The table below lists the formation energy, lattice parameter b and lattice parameter c of 7 crystals of space group Pbcn, as calculated with PET-OMat-S in UPET.

```
crystal  formation energy (eV/atom)   b (Å)  c (Å)
Mo2C                        −0.1841  6.0392  5.218
W2B                         −0.0977  6.2222  5.374
Fe2N                        −0.0898  5.4022  4.731
Ta2B                        −0.3236  6.3057  5.554
W2C                         −0.0430  6.0969  5.255
Ta2C                        −0.6008  6.2996  5.396
CdCl2                       −1.2421  7.5927  6.678
```

As a broad tendency, the crystals with a larger lattice parameter b are the ones with a lower formation energy, though not in every case. One exception is W2B compared with Mo2C. Although the lattice parameter b of W2B is larger, at 6.2222 Å against 6.0392 Å, its formation energy of −0.0977 eV/atom is higher than the −0.1841 eV/atom of Mo2C.